The table lists mean nearest-neighbour distance and surface energy for 15 films with (010) faces that contain oxygen, all calculated at the SevenNet-l3i5 level with SevenNet.

```
crystal        crystal structure    film  mean nearest-neighbour distance (Å)  surface energy (J/m²)
TiO2(010)                 P2_1/c   7.3 Å                                 1.85                  1.473
HfSnO4(010)               P2_1/c   7.2 Å                                 2.02                  1.215
Y2ScNbO7(010)                 Cm  14.4 Å                                 1.98                  1.181
MgBe3O4(010)                  Cm   4.3 Å                                 1.61                  0.949
GeSnO4(010)                 Cmmm  13.1 Å                                 1.96                  0.929
ZrHfO4(010)                 Pmmn   7.2 Å                                 2.03                  0.890
HfTiO4(010)                   Pc   4.7 Å                                 1.87                  0.859
TiIrO4(010)                 Cmmm  12.9 Å                                 1.94                  0.671
BaSrCuO3(010)               Imm2   4.0 Å                                 2.10                  0.597
Li2PdO2(010)                Immm   5.7 Å                                 1.97                  0.575
TiNbO4(010)                 Cmmm  10.1 Å                                 1.95                  0.570
YTaO4(010)                  P2/c   5.4 Å                                 1.96                  0.536
TiVO4(010)                  Cmmm   9.9 Å                                 1.89                  0.535
GeTe2O6(010)              P2_1/c   6.9 Å                                 1.93                  0.435
LiNO2(010)                  Imm2  12.9 Å                                 1.48                  0.214
```

Between LiNO2(010) (0.214 J/m²) and TiO2(010) (1.473 J/m²) lies the whole spread of surface energy in this table. Here the mean nearest-neighbour distance gives no useful hint about the surface energy. The mean nearest-neighbour distance hardly separates Y2ScNbO7(010) (1.98 Å) from Li2PdO2(010) (1.97 Å), yet the surface energy does: 1.181 J/m² against 0.575 J/m².